# Elastic constant C33 and shear modulus of crystals of space group P-4m2

This table contains 11 crystals of space group P-4m2 with their elastic constant C33 and shear modulus, calculated with MACE-MPA-0+D3(BJ) in MACE 0.3.16.

| crystal | C33 (GPa) | shear modulus (GPa) |
|---|---|---|
| AlTlSb2 | 64 | 17 |
| KTiCuN2 | 138 | 18 |
| InAlSb2 | 67 | 20 |
| Al2GaInSb4 | 74 | 23 |
| GaInAs2 | 84 | 24 |
| NaTiCuN2 | 94 | 26 |
| AlInP2 | 126 | 40 |
| AlBP2 | 181 | 42 |
| GaAlP2 | 128 | 42 |
| ZrHfO4 | 304 | 48 |
| Hf4Ti2SiGeO16 | 423 | 67 |

Shear modulus and elastic constant C33 tend to rise together across the table. The tendency does not hold for GaInAs2 compared with KTiCuN2. Although GaInAs2 has the higher shear modulus (24 GPa, against 18 GPa for KTiCuN2), its elastic constant C33 of 84 GPa is lower than the 138 GPa of KTiCuN2. The largest value of shear modulus belongs to Hf4Ti2SiGeO16 (67 GPa), the smallest to AlTlSb2 (17 GPa).